Comparing mean nearest-neighbour distance, density and band gap among crystals of space group R3

Below, 13 crystals of space group R3 are compared by their mean nearest-neighbour distance, density and band gap, each calculated with AM05 as implemented in VASP.

```
crystal    mean nearest-neighbour distance (Å)  density (g/cm³)  band gap (eV)
NaNb2HO6                                  1.77              4.2            2.8
Li2VBiO6                                  1.92              5.5            1.2
Li7TaO6                                   1.93              4.2            4.5
Li2HfMoO6                                 1.94              5.7            3.2
AlGa2InO6                                 1.94              6.2            2.7
HfZn2GeO6                                 1.95              7.4            2.8
NaLiNb2O6                                 1.95              4.5            3.2
TiCd2GeO6                                 1.97              6.3            2.4
LaAlGa2O6                                 1.97              6.2            3.1
Sc2AlInO6                                 1.98              4.9            3.8
SrSiP                                     2.62              3.6            0.0
SrSiAs                                    2.68              4.2            0.0
SrSiSb                                    2.76              4.5            0.0
```

For these crystals, the band gap and the density appear to vary independently of each other. Of the crystals in the table, 3 contain silicon. Their mean density is 4.1 g/cm³, against 5.5 g/cm³ for the others.

At one end of the range sits HfZn2GeO6, with a density of 7.4 g/cm³. At the other end is SrSiP, with 3.6 g/cm³. When a single element is replaced by the next heavier member of its group, the density increases each time (SrSiP 3.6 g/cm³, SrSiAs 4.2 g/cm³, SrSiSb 4.5 g/cm³).